Here we have 7 crystals that contain indium. Their density and volume per atom were computed with SG4, using VASP.

| crystal | structure | density (g/cm³) | volume per atom (Å³) |
|---|---|---|---|
| In2SeS | P4/mmm | 6.152 | 22.99 |
| Al3InO4 | Amm2 | 3.851 | 14.00 |
| InS | rock salt | 5.644 | 21.61 |
| Ba2GaIn3O8 | P3 | 5.319 | 18.22 |
| AlIn3O4 | Amm2 | 5.402 | 16.73 |
| In2SbAs | Pmn2_1 | 5.670 | 31.21 |
| In2AuPd2 | P3m1 | 11.258 | 18.86 |

As a rule, crystals with a higher density here also have a larger volume per atom, though not every pair follows it. Look at In2AuPd2 and In2SbAs to see that the rule is not strict: In2AuPd2 has a higher density (11.258 g/cm³ against 5.670 g/cm³), but a smaller volume per atom (18.86 Å³ against 31.21 Å³). A useful relation: density equals mean atomic mass over volume per atom. If the mass is in u and the volume in Å³, the factor 1.6605 converts the ratio to g/cm³. Averaged over the 3 crystals that contain oxygen, the volume per atom is 16.32 Å³, compared with 23.67 Å³ for the rest.